Computed values of the volume per atom and density are given for 8 crystals of three elements. We used PW91 within VASP. The mean atomic mass column requires no calculation. The formula alone determines it.

```
crystal,structure,volume per atom (Å³),density (g/cm³),mean atomic mass (u)
Ca3MgF8,Pm-3m,12.9,3.178,24.71
Cs4PbCl6,R-3c,39.8,3.605,86.50
Li3AuO,Pm-3m,12.5,6.216,46.76
NaTl2Bi,Heusler,31.1,8.562,160.18
Ta2VN3,P-6,10.9,11.567,75.81
NaAlPt3,P6/mmm,17.7,11.947,127.04
ZnAgPt2,P4/mmm,15.8,14.842,140.85
TaRu3W4,P4/mmm,15.6,16.265,152.44
```

In most cases, the crystals with a higher mean atomic mass also have a higher density. Compare NaTl2Bi with NaAlPt3. The mean atomic mass is higher for NaTl2Bi (160.18 u against 127.04 u). The density is lower for NaTl2Bi (8.562 g/cm³ against 11.947 g/cm³). Of NaTl2Bi and NaAlPt3, NaTl2Bi has the heavier atoms, yet it is the less dense of the two. Its atoms take up more room, with a volume per atom of 31.1 Å³ against 17.7 Å³. Density is the mean atomic mass divided by the volume per atom. The larger volume per atom of NaTl2Bi therefore accounts for the difference. Among these crystals, the density is highest for TaRu3W4 (16.265 g/cm³). It is lowest for Ca3MgF8 (3.178 g/cm³). Volumes from PW91 are usually slightly larger than measured ones. The densities are correspondingly slightly low.